# Crystals of space group Imma: Poisson's ratio and formation energy

Calculations with PBEsol in VASP gave the Poisson's ratio and formation energy listed here for 7 crystals of space group Imma.

| crystal | Poisson's ratio | formation energy (eV/atom) |
|---|---|---|
| CdAl2O4 | 0.31 | -2.3542 |
| Li2HSCl | 0.36 | -1.1776 |
| TiSnS4 | 0.25 | -0.8179 |
| Si2PbN4 | 0.23 | -0.0909 |
| CsSnI2Br | 0.30 | -1.1951 |
| LaGaO3 | 0.32 | -2.8120 |
| K2Mg2SbAs | 0.23 | -0.6273 |

A higher formation energy is, as a rule, accompanied by a lower Poisson's ratio. Li2HSCl departs from this pattern relative to CdAl2O4. Its formation energy is higher, -1.1776 eV/atom against -2.3542 eV/atom, while its Poisson's ratio is higher, 0.36 against 0.31.